This table gives calculated values of the Debye temperature and isotopically pure lattice thermal conductivity at 300 K for 9 crystals that contain indium. The calculations used PET-OMat-S as implemented in UPET 0.3.1.

```
crystal	elastic Debye temperature (K)	lattice thermal conductivity at 300 K, single isotopes (W/(m K))
Ga2InAsP2 (P3m1)	329.28	27.5
AlIn2BiAs2 (Cm)	208.90	4.2
Al3GaIn2P6 (P3m1)	397.09	28.5
GaIn2Cu3O6 (C2/m)	383.33	11.9
Ga2InP3 (Imm2)	360.89	41.3
Ga2In2Bi3As (Pmm2)	168.03	2.9
AlGaInSb3 (P3m1)	220.29	10.3
Ga2In2Sb3As (Pmm2)	215.99	8.6
Al2InAsP2 (I-4m2)	377.12	27.2
```

Crystals with a higher isotopically pure lattice thermal conductivity at 300 K tend to have a higher Debye temperature as well. One counterexample is Ga2InAsP2, whose isotopically pure lattice thermal conductivity at 300 K of 27.5 W/(m K) is higher than that of GaIn2Cu3O6 (11.9 W/(m K)), although its Debye temperature, 329.28 K, is lower than the 383.33 K of GaIn2Cu3O6. The 4 crystals that contain phosphorus have a mean Debye temperature of 366.09 K, compared with 239.31 K for the others. Among these crystals, the Debye temperature is highest for Al3GaIn2P6 and lowest for Ga2In2Bi3As, at 397.09 K and 168.03 K respectively.